The table lists the calculated density of states near the Fermi level, lattice parameter a and density of 10 crystals of space group Pmmm that contain boron. All values were obtained with PBEsol in GPAW 26.7.0.

```
crystal  DOS within 0.2 eV of the Fermi level (states/eV per atom)  a (Å)  density (g/cm³)
ZrAlB4                                                        0.16   3.10             4.82
ZnGeB4                                                        0.22   3.05             5.31
ZnSnB4                                                        0.22   3.09             6.04
TiMoB4                                                        0.34   3.04             6.11
ZnInB4                                                        0.15   3.12             6.19
VMoB4                                                         0.43   3.02             6.42
NbMoB4                                                        0.41   3.05             7.26
ZnPbB4                                                        0.25   3.13             7.73
HfMoB4                                                        0.36   3.08             9.57
TaMoB4                                                        0.39   3.04            10.01
```

Across the table, the density of states near the Fermi level mostly decreases as the lattice parameter a increases. Compared with TiMoB4, NbMoB4 has a larger lattice parameter a (3.05 Å against 3.04 Å) but a density of states near the Fermi level that is higher (0.41 states/eV per atom against 0.34 states/eV per atom). This pair runs against the tendency.

ZnPbB4 and ZrAlB4 form another exception. Of the two, ZnPbB4 has the larger lattice parameter a, 3.13 Å against 3.10 Å, but its density of states near the Fermi level of 0.25 states/eV per atom is higher than the 0.16 states/eV per atom of ZrAlB4. For the 5 crystals that contain molybdenum, the mean lattice parameter a is 3.05 Å. The remaining entries average 3.10 Å. ZnPbB4 shows the largest lattice parameter a in the table, 3.13 Å. The smallest lattice parameter a, 3.02 Å, belongs to VMoB4.